Data on crystals with the half-Heusler structure: elastic constant C11 and lattice parameter a

For each of 10 crystals with the half-Heusler structure, the table gives the elastic constant C11 and lattice parameter a as calculated with PBEsol in SIESTA.

| crystal | C11 (GPa) | a (Å) |
|---|---|---|
| MgAuSn | 109.4 | 6.4577 |
| LiPbBi | 35.8 | 7.3276 |
| TiAlAu | 187.3 | 6.0504 |
| KInSn | 52.9 | 7.3182 |
| HfAlAu | 211.7 | 6.2202 |
| NiRuSi | 209.3 | 5.4683 |
| ZrAlAu | 195.0 | 6.2583 |
| HfWSi | 145.0 | 6.1277 |
| LiMgBi | 56.3 | 6.7834 |
| MgAuSb | 103.8 | 6.5065 |

Of the crystals listed, LiPbBi has the largest lattice parameter a (7.3276 Å) and NiRuSi the smallest lattice parameter a (5.4683 Å). There is a general tendency for a higher elastic constant C11 to be accompanied by a smaller lattice parameter a. The tendency does not hold for HfAlAu and TiAlAu. Here the crystal with the higher elastic constant C11, HfAlAu (211.7 GPa against 187.3 GPa), has the larger lattice parameter a (6.2202 Å against 6.0504 Å). ZrAlAu and HfWSi likewise break the trend. The elastic constant C11 of ZrAlAu is higher, at 195.0 GPa compared with 145.0 GPa, whereas its lattice parameter a is larger: 6.2583 Å against 6.1277 Å for HfWSi. Down the group the lattice parameter a changes direction along the way (TiAlAu 6.0504 Å, ZrAlAu 6.2583 Å, HfAlAu 6.2202 Å).